The table that follows gives calculated values of mean nearest-neighbour distance, band gap and density for 8 crystals that contain zinc. All calculations were run in GPAW 26.7.0 with PBE+D3(BJ).

| crystal | structure | mean nearest-neighbour distance (Å) | band gap (eV) | density (g/cm³) |
|---|---|---|---|---|
| ZnGeN2 | P3m1 | 1.887 | 0.000 | 5.89 |
| ZnCd3O4 | P-43m | 2.072 | 0.000 | 6.37 |
| Zn2SeS | R3m | 2.358 | 1.500 | 4.78 |
| ZnCd3S4 | P-43m | 2.416 | 1.300 | 4.70 |
| ZnCd3Se4 | P-43m | 2.532 | 0.718 | 5.56 |
| ZnHgTeSe | R3m | 2.549 | 0.000 | 6.86 |
| ZnSe | NiAs type | 2.649 | 0.000 | 6.45 |
| ZnCd3Te4 | P-43m | 2.711 | 0.851 | 5.81 |

- Where the density is higher, the band gap is usually smaller.
- The tendency is not without exceptions. Thus Zn2SeS has a higher density than ZnCd3S4 (4.78 g/cm³ against 4.70 g/cm³), yet its band gap is larger: 1.500 eV compared with 1.300 eV.
- In the series ZnCd3O4 0.000 eV, ZnCd3S4 1.300 eV, ZnCd3Se4 0.718 eV, ZnCd3Te4 0.851 eV, one element is replaced at each step by the next member down its group, but the band gap does not change in one direction throughout.